## Table of crystals that contain tantalum with their longitudinal speed of sound, elastic constant C33 and shear modulus

For 10 crystals that contain tantalum, the table gives longitudinal speed of sound, elastic constant C33 and shear modulus. Everything in it was computed with PBEsol in CP2K 2026.2.

```
crystal    structure  longitudinal speed of sound (km/s)  C33 (GPa)  shear modulus (GPa)
TaB2          P6/mmm                                 6.9      485.4               216.08
Ta2PC       P6_3/mmc                                 6.1      446.7               161.64
TaPbNO2       P4/mmm                                 5.8      391.8               117.23
TaAs           P-62m                                 4.3      249.2                41.87
TaPt          P4/mmm                                 4.8      473.7               132.76
TaCo2Ir       P4/mmm                                 5.7      443.9               166.63
LuTaPb2O6         R3                                 4.1      113.3                39.49
TaSi2B          P3m1                                 5.9      368.3                70.03
TaNbN2         P-6m2                                 7.3      660.6               216.93
HfTaC2        P4/mmm                                 6.6      686.4               225.52
```

Crystals with a higher shear modulus mostly have a higher longitudinal speed of sound as well, though not in every case. It doesn't hold for TaPt and TaSi2B. With 132.76 GPa against 70.03 GPa, TaPt has the higher shear modulus of the two, yet its longitudinal speed of sound (4.8 km/s) is lower than that of TaSi2B (5.9 km/s). Of all the crystals listed, TaNbN2 has the highest longitudinal speed of sound and LuTaPb2O6 the lowest longitudinal speed of sound: 7.3 km/s and 4.1 km/s, respectively.